This memo covers 16 point defects in crystals that contain tellurium. For each, maximum gap near the Fermi level, distance to the site's neighbours and change in volume per atom were calculated with rev-vdW-DF2, using VASP.

```json
[
  {"crystal": "GeBi4Te7", "crystal structure": "P-3m1", "defect": "Sb-doped, cell of 36 atoms", "max. gap near the Fermi level (eV)": 0.384, "mean distance to neighbours (Å)": 3.19, "change in volume (%)": -0.831},
  {"crystal": "Ge2Sb2Te5", "crystal structure": "P-3m1", "defect": "5% Br", "max. gap near the Fermi level (eV)": 0.323, "mean distance to neighbours (Å)": 3.09, "change in volume (%)": -0.428},
  {"crystal": "GeBi2Sb2Te7", "crystal structure": "P3m1", "defect": "4.76% P", "max. gap near the Fermi level (eV)": 0.276, "mean distance to neighbours (Å)": 3.00, "change in volume (%)": -2.502},
  {"crystal": "BiSbTeSe2", "crystal structure": "Cm", "defect": "Cl-doped, cell of 30 atoms", "max. gap near the Fermi level (eV)": 0.348, "mean distance to neighbours (Å)": 2.96, "change in volume (%)": 1.069},
  {"crystal": "Sb2TeSe2", "crystal structure": "R-3m", "defect": "Ge-doped, cell of 35 atoms", "max. gap near the Fermi level (eV)": 0.235, "mean distance to neighbours (Å)": 2.93, "change in volume (%)": -1.880},
  {"crystal": "W3MoTe8", "crystal structure": "Imm2", "defect": "6.25% Bi", "max. gap near the Fermi level (eV)": 0.608, "mean distance to neighbours (Å)": 2.88, "change in volume (%)": 0.015},
  {"crystal": "GeSb4Te7", "crystal structure": "P-3m1", "defect": "Ti-doped, cell of 36 atoms", "max. gap near the Fermi level (eV)": 0.235, "mean distance to neighbours (Å)": 2.86, "change in volume (%)": -0.972},
  {"crystal": "Mo4Te3Se3S2", "crystal structure": "P3m1", "defect": "Sb-doped, cell of 36 atoms", "max. gap near the Fermi level (eV)": 0.219, "mean distance to neighbours (Å)": 2.80, "change in volume (%)": -0.527},
  {"crystal": "MoTeSe", "crystal structure": "P6_3mc", "defect": "Sb-doped, cell of 24 atoms", "max. gap near the Fermi level (eV)": 0.563, "mean distance to neighbours (Å)": 2.79, "change in volume (%)": -1.006},
  {"crystal": "W2Mo2Te5Se3", "crystal structure": "P3m1", "defect": "Sb-doped, cell of 36 atoms", "max. gap near the Fermi level (eV)": 0.246, "mean distance to neighbours (Å)": 2.79, "change in volume (%)": -0.313},
  {"crystal": "Mo2TeSe3", "crystal structure": "Imm2", "defect": "12.5% Bi", "max. gap near the Fermi level (eV)": 0.243, "mean distance to neighbours (Å)": 2.79, "change in volume (%)": 4.595},
  {"crystal": "W4TeSe6S", "crystal structure": "P3m1", "defect": "I-doped, cell of 48 atoms", "max. gap near the Fermi level (eV)": 0.548, "mean distance to neighbours (Å)": 2.77, "change in volume (%)": -0.297},
  {"crystal": "WMoTe4", "crystal structure": "P-6m2", "defect": "Cr-doped, cell of 24 atoms", "max. gap near the Fermi level (eV)": 0.623, "mean distance to neighbours (Å)": 2.66, "change in volume (%)": -0.683},
  {"crystal": "Al2TeSe", "crystal structure": "P3m1", "defect": "Sb-doped, cell of 32 atoms", "max. gap near the Fermi level (eV)": 0.631, "mean distance to neighbours (Å)": 2.65, "change in volume (%)": -1.254},
  {"crystal": "WMoTe3Se", "crystal structure": "P-3m1", "defect": "S-doped, cell of 36 atoms", "max. gap near the Fermi level (eV)": 0.300, "mean distance to neighbours (Å)": 2.42, "change in volume (%)": -1.027},
  {"crystal": "W4Te3Se5", "crystal structure": "Cm", "defect": "20% P", "max. gap near the Fermi level (eV)": 0.312, "mean distance to neighbours (Å)": 2.40, "change in volume (%)": -1.202}
]
```

In this table the maximum gap near the Fermi level and the distance to the site's neighbours show no clear relation. Mean distance to the site's neighbours: 3.04 Å for the 4 crystals that contain germanium, 2.74 Å for the rest. Sb-doped GeBi4Te7 has the largest distance to the site's neighbours in the table, at 3.19 Å. W4Te3Se5 with 20% P has the smallest, at 2.40 Å.